## Table of substitution energy and distance to the site's neighbours: tantalum-doped crystals

Below are calculated values of the substitution energy and distance to the site's neighbours for 11 tantalum-doped crystals. The method throughout was r2SCAN, run in the unnamed code.

```
crystal  crystal structure                                                               defect  substitution energy (eV)  mean distance to neighbours (Å)
KNbO3                  R3m                                           Ta-doped, cell of 45 atoms                      −0.7                             2.01
MoN               P6_3/mmc                                           Ta-doped, cell of 32 atoms                      −1.9                             2.14
Y2O3                  C2/m                                           Ta-doped, cell of 45 atoms                       5.1                             2.30
FeNi3           Cu3Au type                                           Ta-doped, cell of 32 atoms                       0.8                             2.56
TiAlCu2            Heusler                                           Ta-doped, cell of 32 atoms                       1.1                             2.62
HfV2           cubic Laves                                           Ta-doped, cell of 24 atoms                      −0.3                             2.67
Ir                     fcc                                           Ta-doped, cell of 27 atoms                      −2.7                             2.70
Nb3W                  Pmmm  Ta-doped, −0.8% biaxial strain in the (100) plane, cell of 32 atoms                       0.0                             2.82
Ti2Rh               I4/mmm                                           Ta-doped, cell of 27 atoms                       0.4                             2.90
Ti                     hcp                                           Ta-doped, cell of 36 atoms                       0.4                             2.91
Pa                     fcc                                           Ta-doped, cell of 27 atoms                       1.0                             3.24
```

Of the crystals listed, Ta-doped Pa has the largest distance to the site's neighbours, at 3.24 Å, whilst Ta-doped KNbO3 has the smallest, at 2.01 Å. As far as this table goes, knowing the distance to the site's neighbours of a crystal tells one little about its substitution energy. Defect energies are given for neutral defects, with atoms exchanged with the pure elements.